Crystals of two elements compared by shear modulus, volume per atom, Debye temperature and Poisson's ratio

Using UPET 0.3.1 with PET-OMat-S, we computed the shear modulus, volume per atom, Debye temperature and Poisson's ratio of 16 crystals of two elements. The table summarizes the results.

```
crystal	shear modulus (GPa)	volume per atom (Å³)	elastic Debye temperature (K)	Poisson's ratio
TaN (wurtzite)	10.3	13.18	131.80	0.479
Cd3Ni (Cu3Au type)	15.5	18.20	168.44	0.419
ZrNi (CsCl type)	18.3	16.47	206.95	0.434
VPt4 (I4/m)	82.6	15.05	287.37	0.343
Cu5W (P6_322)	46.2	12.69	295.85	0.371
SiSn (C2/m)	34.4	27.63	304.78	0.235
CaMg2 (P6_3/mmc)	13.7	28.22	306.36	0.299
VCu8 (I4/mmm)	43.1	12.16	328.38	0.358
Co2Ag (I4/mmm)	53.6	13.26	335.95	0.320
SrSi2 (P4_332)	30.0	23.53	344.69	0.281
NiPd (P4/nmm)	64.4	13.11	351.88	0.339
MnRu (CsCl type)	104.3	13.41	459.92	0.299
Si7Sn (Amm2)	50.0	22.08	483.20	0.234
Co7Ni (Fm-3m)	97.4	10.84	491.34	0.260
CoO (rock salt)	69.0	9.87	513.79	0.314
NbN (WC type)	210.3	11.11	758.05	0.227
```

Broadly, a higher shear modulus goes with a higher Debye temperature in this set. Compare VPt4 and SrSi2: VPt4 has the higher shear modulus, 82.6 GPa against 30.0 GPa, yet its Debye temperature of 287.37 K is lower than the 344.69 K found for SrSi2. The highest shear modulus in the table belongs to NbN (210.3 GPa), the lowest to TaN (10.3 GPa).